**Table of crystals of space group P3m1 with maximum atomic spin moment and density of states near the Fermi level**

Below are 13 crystals of space group P3m1. Their maximum atomic spin moment and density of states near the Fermi level were calculated with r2SCAN. The program was the unnamed code. These calculations start from structures relaxed with PBE.

```
crystal    max. spin moment of an atom (μB)  DOS within 0.2 eV of the Fermi level (states/eV per atom)
TiSnPb3C3                             1.695                                                        0.4
TiWCN                                 0.532                                                        0.1
FeCuSeO                               3.448                                                        0.5
TiV3SnC3                              1.607                                                        0.5
CoNiPt                                2.103                                                        1.0
LaErO3                                2.929                                                        1.1
TaCrMoC3                              2.035                                                        0.4
FeCuSO                                3.515                                                        0.5
CdCu3O4                               0.647                                                        0.7
GaCuO2                                0.185                                                        0.3
FeCoNi                                2.889                                                        1.0
Mn3TeS2                               4.344                                                        0.2
FeCuTeO                               3.328                                                        0.5
```

There is no clear link between the maximum atomic spin moment and the density of states near the Fermi level in this set. In FeCuSO 3.515 μB, FeCuSeO 3.448 μB, FeCuTeO 3.328 μB, one element moves down its group. The maximum atomic spin moment decreases every time. Split the table into two groups. The 4 crystals that contain iron have a mean maximum atomic spin moment of 3.295 μB. The rest have a mean of 1.786 μB. The largest maximum atomic spin moment in the table belongs to Mn3TeS2, at 4.344 μB. The smallest belongs to GaCuO2, at 0.185 μB.